Calculated mean nearest-neighbour distance and Young's modulus of crystals of three elements

In the table that follows, 7 crystals of three elements are listed together with their mean nearest-neighbour distance and Young's modulus. These values were not measured but calculated, with PET-OMAD-S+D3(BJ) in UPET 0.3.1. The column with the mean atomic mass did not come from the calculations but from the formulas.

```
crystal   structure  mean atomic mass (u)  mean nearest-neighbour distance (Å)  Young's modulus (GPa)
TiSi3C4         R3m                  22.5                                1.890                  234.2
ScAlN2       P4/mmm                  25.0                                2.126                  449.7
Hf3Ge3N8        P-6                  61.8                                1.894                   95.2
MgZnSe2         R3m                  61.9                                2.446                   50.1
InSb3S6         R3m                  67.2                                2.642                   59.6
Cd4SeS3       P-43m                  78.1                                2.516                   40.8
Cd2SeS        P-4m2                  84.0                                2.531                   38.9
```

The Young's modulus and the mean atomic mass largely ran against each other: a higher Young's modulus usually came with a lower mean atomic mass. An exception was found in ScAlN2 and TiSi3C4. Although the Young's modulus was higher for ScAlN2 (449.7 GPa) than for TiSi3C4 (234.2 GPa), the mean atomic mass of ScAlN2 was higher: 25.0 u against 22.5 u. The values of the Young's modulus spanned the range between Cd2SeS, with 38.9 GPa, and ScAlN2, with 449.7 GPa.